## Point defects in crystals that contain oxygen compared by maximum atomic spin moment and maximum gap near the Fermi level

The values below are calculated with PBEsol in the unnamed code and cover the maximum atomic spin moment and maximum gap near the Fermi level of 14 point defects in crystals that contain oxygen.

```
crystal    crystal structure                                                                                     defect  max. spin moment of an atom (μB)  max. gap near the Fermi level (eV)
LiLa2FeO6                R-3                                                                 Ca-doped, cell of 40 atoms                               2.2                                0.60
PbSb2S3O3                 Cm                                                                 Ge-doped, cell of 27 atoms                               0.3                                0.72
CrBO3                   R-3c                                                                 Sn-doped, cell of 40 atoms                               2.5                                1.25
MgCr2O4             I4_1/amd                                                               Mg vacancy, cell of 27 atoms                               2.2                                1.33
ScV2AgO7                  C2                                                  O vacancy (site 3 of 4), cell of 32 atoms                               0.6                                1.48
HfVO4                   P2_1                                                  O vacancy (site 1 of 4), cell of 23 atoms                               1.2                                1.59
Ga2O3                   C2/m                                                                 Be-doped, cell of 40 atoms                               0.2                                2.31
Si2N2O                Cmc2_1                                                   far pair of Nb dopants, cell of 40 atoms                               0.5                                2.47
LaAlO3                  R-3c                                                                                   7.14% Pb                               0.2                                2.61
SiO2                P4_12_12                                                                                   6.25% Au                               0.3                                2.77
Na3VO4                 I-42m  V-on-Na antisite (site 1 of 2), +2.4% biaxial strain in the (001) plane, cell of 32 atoms                               1.6                                3.16
TiO2                  P6_422                                                                                    5.56% F                               0.2                                3.41
CaWO4                 I4_1/a                                                                 Sc-doped, cell of 48 atoms                               0.2                                3.69
ZrO2                  Pca2_1                                                                  Y-doped, cell of 24 atoms                               0.2                                3.80
```

The data show a broad trend in which the maximum gap near the Fermi level is smaller where the maximum atomic spin moment is larger. Compared with Ge-doped PbSb2S3O3, the V-on-Na antisite in Na3VO4 has a larger maximum atomic spin moment (1.6 μB against 0.3 μB) but a larger maximum gap near the Fermi level (3.16 eV against 0.72 eV), contrary to the trend. The largest maximum gap near the Fermi level belongs to Y-doped ZrO2, with 3.80 eV. At the other end, the maximum gap near the Fermi level of Ca-doped LiLa2FeO6 is smallest, with 0.60 eV.